We use GPAW with LDA to calculate the band gaps of 8 crystals of space group C2/m that contain oxygen. The table shows the results. We first relax all structures with rev-vdW-DF2 and then carry out the calculations on them. We do not calculate the mean atomic mass. We take it from the formula of each crystal.

```
crystal  band gap (eV)  mean atomic mass (u)
Bi2Te2O           0.20                137.83
CdPbO2            1.38                 87.90
PbHClO            2.64                 64.91
GeSn3O4           1.57                 61.59
Sn2OF2            2.35                 58.28
ZnSnO2            0.28                 54.02
ZnGeO2            0.83                 42.50
MgGeO2            2.17                 32.23
```

We find no clear connection between the band gap and the mean atomic mass of these crystals. The band gap ranges from 0.20 eV for Bi2Te2O up to 2.64 eV for PbHClO.